This memo reports band gap and electron affinity for 6 films that contain sodium. All values come from PBE calculations in GPAW 26.7.0. The structures are relaxed with r2SCAN first and then used as they are.

| crystal | crystal structure | film | band gap (eV) | electron affinity (eV) |
|---|---|---|---|---|
| NaCNO(11-20) | R3m | 8.6 Å | 4.6 | 1.4 |
| NaH(001) | rock salt | 21.5 Å | 3.3 | 0.8 |
| NaYS2(11-20) | R-3m | 3.9 Å | 3.1 | 2.5 |
| NaIO4(001) | I4_1/a | 14.7 Å | 2.4 | 5.8 |
| NaNO2(110) | Imm2 | 15.2 Å | 2.4 | 3.2 |
| Na2PdC2(11-20) | P-3m1 | 8.9 Å | 0.7 | 3.0 |

At 4.6 eV, the band gap of NaCNO(11-20) is the largest in the set. Na2PdC2(11-20) has the smallest, 0.7 eV. Crystals with a larger band gap mostly have a smaller electron affinity. Compare NaIO4(001) and Na2PdC2(11-20). The band gap of NaIO4(001) is larger, 2.4 eV against 0.7 eV, yet its electron affinity of 5.8 eV is larger than the 3.0 eV of Na2PdC2(11-20).